Change in volume per atom and distance to the site's neighbours for a set of point defects in crystals that contain indium

For 9 point defects in crystals that contain indium we tabulate the change in volume per atom and distance to the site's neighbours. These are computed results, obtained with PET-OMAD-S using UPET.

| crystal | crystal structure | defect | change in volume (%) | mean distance to neighbours (Å) |
|---|---|---|---|---|
| GaIn3O6 | R3 | Si-doped, cell of 40 atoms | -1.15 | 1.8472 |
| Y3Sc2InN6 | P2/m | Mg-doped, cell of 24 atoms | 0.28 | 2.3939 |
| AlIn6As2P5 | R3m | 16.7% Si | -3.85 | 2.4097 |
| GaInAs2 | Cm | 16.7% S | -0.33 | 2.5551 |
| In5As3P2 | R3m | Se-doped, cell of 30 atoms | 1.24 | 2.7501 |
| InPt7 | Fm-3m | Sn-doped, cell of 32 atoms | 0.10 | 2.7928 |
| KIn6Au4 | P-6m2 | 8.33% Cd | -0.36 | 2.8923 |
| Na3In2Ag | Fd-3m | Zn-doped, cell of 24 atoms | -0.36 | 2.9059 |
| InTl | R-3m | 25% Cd | -3.08 | 3.3356 |

In this table there is no clear relation between the change in volume per atom and the distance to the site's neighbours. For the distance to the site's neighbours, the extremes are InTl with 25% Cd (3.3356 Å) and Si-doped GaIn3O6 (1.8472 Å), the former being the largest and the latter the smallest.